Computed Fermi velocity, density of states near the Fermi level and maximum atomic spin moment across crystals that contain silicon

Calculated with PBE in FLEUR, the Fermi velocity, density of states near the Fermi level and maximum atomic spin moment of 18 crystals that contain silicon are collected in the table below. The crystal structures were relaxed beforehand with PBEsol.

```
crystal               mean Fermi velocity (×10⁵ m/s)  DOS within 0.2 eV of the Fermi level (states/eV per atom)  max. spin moment of an atom (μB)
MnCo2Si (Heusler)                               5.21                                                      0.300                             2.890
NbFeCoSi (F-43m)                                2.63                                                      0.305                             1.122
Mn2CdSi (P4/mmm)                                3.89                                                      0.545                             2.246
MnRu2Si (Heusler)                               2.98                                                      0.575                             2.835
VMn2Si (Heusler)                                2.47                                                      0.670                             0.561
Gd2SiGe (Amm2)                                  3.28                                                      0.681                             7.056
MnNi2Si (Heusler)                               3.92                                                      0.684                             3.179
FeNi2Si (Heusler)                               3.61                                                      0.772                             2.629
Fe3Si (Cu3Au type)                              2.25                                                      0.791                             2.104
NbCrSiC (R3m)                                   2.64                                                      0.905                             0.338
Fe2NiSi (F-43m)                                 2.86                                                      0.946                             2.511
MnMo2Si (Heusler)                               3.28                                                      1.025                             1.855
TiVSi (half-Heusler)                            3.28                                                      1.066                             1.972
CoNi2Si (Heusler)                               2.20                                                      1.231                             1.119
Co2NiSi (Heusler)                               2.26                                                      1.261                             0.915
Ru3Si (Fm-3m)                                   2.43                                                      1.287                             0.911
Ru2ReSi (Heusler)                               2.46                                                      1.337                             0.418
FeSi (rock salt)                                2.60                                                      1.414                             1.282
```

- The maximum atomic spin moment ranges from 0.338 μB for NbCrSiC to 7.056 μB for Gd2SiGe.
- Where the Fermi velocity is higher, the maximum atomic spin moment is usually larger too.
- Compare NbCrSiC with Fe3Si: the Fermi velocity is 2.64 ×10⁵ m/s against 2.25 ×10⁵ m/s, while the maximum atomic spin moment is 0.338 μB against 2.104 μB, so NbCrSiC has the smaller maximum atomic spin moment despite the higher Fermi velocity.